## Minimum direct gaps of crystals that contain sulfur

Calculated quantities: minimum direct gaps. Set: 9 crystals that contain sulfur. Method: LDA. Program: GPAW. Structures used in these calculations had been relaxed with r2SCAN. The mean atomic mass is not a calculated result. It follows directly from the chemical formula.

| crystal | mean atomic mass (u) | minimum direct gap (eV) |
|---|---|---|
| AgGaS2 (I-42d) | 60 | 0.88 |
| TlBS3 (P2_1/c) | 62 | 1.69 |
| ZnAlAsS (R3m) | 50 | 1.10 |
| Zn3Al2S6 (R3) | 40 | 2.38 |
| MgCd2S3 (P6_3mc) | 58 | 1.37 |
| Sr2SnS4 (Ama2) | 60 | 2.35 |
| HfSi3S8 (C2/m) | 43 | 0.39 |
| Cu2S (Pn-3m) | 53 | 1.90 |
| MgCd3S4 (I-42m) | 61 | 1.36 |

Minimum direct gap ranges from 0.39 eV for HfSi3S8 to 2.38 eV for Zn3Al2S6. Sorting the entries by minimum direct gap does not produce any recognizable order in mean atomic mass.